Each row is one of 8 crystals of space group I4/mmm. The columns hold the maximum atomic spin moment, density of states near the Fermi level and degree of spin polarisation near the Fermi level. We calculated them in VASP 6.6.1 with LDA. The structures used here come from an earlier relaxation with PBE.

\begin{tabular}{lrrr}
\hline
crystal & max. spin moment of an atom (μB) & DOS within 0.2 eV of the Fermi level (states/eV per atom) & degree of spin polarisation (\%) \\
\hline
Mn2Bi2Se2O3 & 3.60 & 0.4 & 8.2 \\
MnAu2 & 3.76 & 0.4 & 8.6 \\
CaCo2As2 & 0.61 & 0.7 & 11.3 \\
Nb4VN5 & 0.93 & 0.6 & 15.1 \\
Fe2CoPd & 2.66 & 1.0 & 60.8 \\
KFe2As2 & 0.76 & 0.9 & 63.8 \\
CsMn2P2 & 1.72 & 0.8 & 67.6 \\
Ni5Pd3 & 0.78 & 1.8 & 75.0 \\
\hline
\end{tabular}

The mean density of states near the Fermi level is 0.5 states/eV per atom for the 3 crystals that contain manganese. It is 1.0 states/eV per atom for all the others. Compare the degree of spin polarisation near the Fermi level with the density of states near the Fermi level. On the whole, a higher degree of spin polarisation near the Fermi level comes with a higher density of states near the Fermi level. The tendency does not always hold. For CsMn2P2 the degree of spin polarisation near the Fermi level is 67.6 %, for Fe2CoPd it is 60.8 %. The density of states near the Fermi level of CsMn2P2 is 0.8 states/eV per atom, which is lower than the 1.0 states/eV per atom of Fe2CoPd.